# Maximum atomic spin moment and maximum gap near the Fermi level of point defects in crystals that contain oxygen

For 12 point defects in crystals that contain oxygen, the table gives the maximum atomic spin moment and maximum gap near the Fermi level as calculated with r2SCAN. The calculations were run in VASP 6.6.1.

\begin{tabular}{lrrrr}
\hline
crystal & crystal structure & defect & max. spin moment of an atom (μB) & max. gap near the Fermi level (eV) \\
\hline
Li4Nb3Mn3Te2O16 & Cm & Li vacancy (site 2 of 4), cell of 27 atoms & 4.489 & 0.618 \\
Ta2O5 & Cmmm & As-doped, cell of 28 atoms & 0.411 & 0.774 \\
Nb2Cu3O8 & P-1 & F-doped, cell of 26 atoms & 0.641 & 1.200 \\
MgZnO2 & P3m1 & 5.56\% N & 0.515 & 1.205 \\
ZnWO4 & P2/c & 6.25\% N & 0.567 & 1.386 \\
ZrHfSi2O8 & P-4m2 & 6.25\% N & 0.590 & 1.548 \\
ScInSi2O7 & C2 & Sc interstitial, cell of 34 atoms & 0.441 & 2.420 \\
BaTiO3 & P4mm & 25\% Mg & 0.173 & 2.746 \\
ThHf2O6 & P-31m & 16.7\% N & 0.550 & 2.826 \\
LaAlO3 & R-3c & Ag-doped, cell of 40 atoms & 0.800 & 3.001 \\
Sc2O3 & C2/m & Ti-doped, cell of 45 atoms & 0.769 & 3.095 \\
HfO2 & P2\_1/c & 25\% Cd & 0.461 & 3.643 \\
\hline
\end{tabular}

The smallest maximum gap near the Fermi level belongs to the Li vacancy in Li4Nb3Mn3Te2O16, at 0.618 eV. The largest belongs to HfO2 with 25% Cd, at 3.643 eV. The maximum gap near the Fermi level does not follow the maximum atomic spin moment in any obvious pattern here.